**Substitution energy, distance to the site's neighbours and change in volume per atom of aluminium-doped crystals**

The following table gives the substitution energy, distance to the site's neighbours and change in volume per atom of 7 aluminium-doped crystals. The values are results of PBE+D3(BJ) calculations carried out in the unnamed code.

```
crystal	crystal structure	defect	substitution energy (eV)	mean distance to neighbours (Å)	change in volume (%)
Te6Br2O11	Cmcm	Al-doped, cell of 38 atoms	-2.1	1.786	-0.2
MgSnO2	Pm	Al-doped, cell of 24 atoms	0.7	1.817	-1.2
SnO	P4/nmm	Al-doped, −0.75% biaxial strain in the (001) plane, cell of 32 atoms	-1.2	1.829	-1.9
WMoS2O2	P-6m2	Al-doped, −1% biaxial strain in the (0001) plane, cell of 24 atoms	0.9	2.037	-1.4
GeSnS4	I4_1/a	Al-doped, cell of 60 atoms	-0.9	2.264	0.2
TiSe2	CdI2 type	Al-doped, cell of 27 atoms	1.8	2.537	0.9
CdPbI4	R-3m	Al-doped, cell of 24 atoms	1.1	2.963	-2.1
```

Sorting the table by distance to the site's neighbours shows the substitution energy increasing for the most part. Al-doped SnO and Al-doped MgSnO2 do not fit the pattern. With 1.829 Å, Al-doped SnO has a larger distance to the site's neighbours than Al-doped MgSnO2 with 1.817 Å, yet the substitution energy of Al-doped SnO (-1.2 eV) is lower than that of Al-doped MgSnO2 (0.7 eV). Al-doped MgSnO2 and Al-doped SnO are close in distance to the site's neighbours, at 1.817 Å and 1.829 Å, yet distinctly apart in substitution energy, at 0.7 eV and -1.2 eV. Of the crystals in the table, Al-doped TiSe2 has the highest substitution energy, at 1.8 eV, and Al-doped Te6Br2O11 the lowest, at -2.1 eV.